We report the work function and surface energy of 19 films with (001) faces. Every value results from a calculation with PBEsol in Quantum ESPRESSO 7.5.

| crystal | crystal structure | film | work function (eV) | surface energy (J/m²) |
|---|---|---|---|---|
| VNiPt(001) | C2/c | 8.5 Å | 5.140 | 2.4 |
| Ni(001) | fcc | 12.1 Å | 5.060 | 2.7 |
| Cd2P3I(001) | C2/c | 14.7 Å | 4.949 | 0.7 |
| PdSe2(001) | Pa-3 | 9.4 Å | 4.816 | 0.4 |
| NiPd2RuGe2(001) | P-4m2 | 12.8 Å | 4.779 | 1.4 |
| Ni2Cu3(001) | C2/m | 3.9 Å | 4.713 | 2.7 |
| PdSi(001) | P2_13 | 9.7 Å | 4.688 | 0.8 |
| CoSbS(001) | Pbca | 5.8 Å | 4.673 | 0.9 |
| GeC(001) | rock salt | 10.9 Å | 4.594 | 0.8 |
| WGe2(001) | I4/mmm | 4.1 Å | 4.587 | 1.7 |
| Si(001) | I4_1/amd | 12.4 Å | 4.585 | 1.2 |
| Ni2Si(001) | Pnma | 14.0 Å | 4.570 | 2.3 |
| AlMoB(001) | Cmcm | 7.7 Å | 4.470 | 3.1 |
| ScBi(001) | rock salt | 12.0 Å | 4.244 | 0.6 |
| In(001) | I4/mmm | 10.8 Å | 4.057 | 0.6 |
| TiSiGe(001) | C2/c | 6.5 Å | 4.019 | 1.9 |
| Zr2Ag(001) | I4/mmm | 12.1 Å | 3.843 | 2.5 |
| LiGe(001) | I4_1/amd | 22.9 Å | 3.409 | 0.5 |
| Ca2CuO3(001) | Immm | 12.0 Å | 2.687 | 0.9 |

VNiPt(001) has the largest work function in the table (5.140 eV), and Ca2CuO3(001) has the smallest work function (2.687 eV). We find no clear trend linking the surface energy to the work function across these crystals. Averaged over the 5 crystals that contain nickel, the work function is 4.852 eV. The other crystals give a mean of 4.259 eV.